Using r2SCAN in the unnamed plane-wave code, band gap and surface energy were calculated for 12 films that contain indium, and the table gives the results.

```json
[
  {"crystal": "InP(11-20)", "crystal structure": "wurtzite", "film": "10.4 Å", "band gap (eV)": 1.66, "surface energy (J/m²)": 0.653},
  {"crystal": "In2SbAs(110)", "crystal structure": "I-42d", "film": "6.7 Å", "band gap (eV)": 0.54, "surface energy (J/m²)": 0.531},
  {"crystal": "GaIn2AsP2(010)", "crystal structure": "Cc", "film": "12.3 Å", "band gap (eV)": 1.38, "surface energy (J/m²)": 0.687},
  {"crystal": "InCdAgSe3(010)", "crystal structure": "Cm", "film": "4.3 Å", "band gap (eV)": 1.78, "surface energy (J/m²)": 0.292},
  {"crystal": "InAgSe2(110)", "crystal structure": "I-42d", "film": "6.4 Å", "band gap (eV)": 1.75, "surface energy (J/m²)": 0.353},
  {"crystal": "GaInSbAs(11-20)", "crystal structure": "R3m", "film": "8.5 Å", "band gap (eV)": 1.05, "surface energy (J/m²)": 0.366},
  {"crystal": "In2AgAsSe2(100)", "crystal structure": "I-4m2", "film": "10.7 Å", "band gap (eV)": 0.00, "surface energy (J/m²)": 0.473},
  {"crystal": "GaInSbN(11-20)", "crystal structure": "R3m", "film": "7.7 Å", "band gap (eV)": 0.19, "surface energy (J/m²)": 0.307},
  {"crystal": "Na2In3AgS6(010)", "crystal structure": "C2/m", "film": "5.7 Å", "band gap (eV)": 1.04, "surface energy (J/m²)": 0.646},
  {"crystal": "YScInN3(110)", "crystal structure": "I4mm", "film": "7.0 Å", "band gap (eV)": 1.18, "surface energy (J/m²)": 1.030},
  {"crystal": "Al2GaIn3N6(010)", "crystal structure": "Cm", "film": "5.0 Å", "band gap (eV)": 0.82, "surface energy (J/m²)": 1.788},
  {"crystal": "InAg2BS4(100)", "crystal structure": "I-4", "film": "8.3 Å", "band gap (eV)": 1.50, "surface energy (J/m²)": 0.700}
]
```

With 1.788 J/m², Al2GaIn3N6(010) has the highest surface energy in the table, while InCdAgSe3(010) has the lowest, 0.292 J/m². The band gap does not follow the surface energy in any clear way across these crystals.